## Crystals that contain zinc compared by minimum direct gaps

For 6 crystals that contain zinc, the minimum direct gaps listed here come from calculations with HSE06, carried out in VASP. The structures themselves were not optimized in this step but had already been relaxed with LDA. The mean atomic mass shown alongside follows from the formula alone and is not a calculated result.

| crystal | structure | mean atomic mass (u) | minimum direct gap (eV) |
|---|---|---|---|
| ZnHgS2 | P3m1 | 82.52 | 0.9 |
| ZnCdHgSe3 | Imm2 | 102.55 | 1.2 |
| ZnCdHgTe3 | Imm2 | 126.86 | 1.2 |
| ZnCdHgS3 | Imm2 | 79.09 | 1.8 |
| ZnCdSeS | R3m | 72.21 | 2.4 |
| MgHf2ZnO6 | R3 | 54.27 | 6.5 |

As a rule, crystals with a larger minimum direct gap here have a lower mean atomic mass, though the pattern is not without exceptions. The comparison between ZnCdHgTe3 and ZnHgS2 breaks the pattern. The minimum direct gap is 1.2 eV for ZnCdHgTe3 and 0.9 eV for ZnHgS2, but the mean atomic mass of ZnCdHgTe3, 126.86 u, is higher than the 82.52 u found for ZnHgS2. Of all the crystals listed, MgHf2ZnO6 has the largest minimum direct gap, namely 6.5 eV, and ZnHgS2 the smallest, namely 0.9 eV.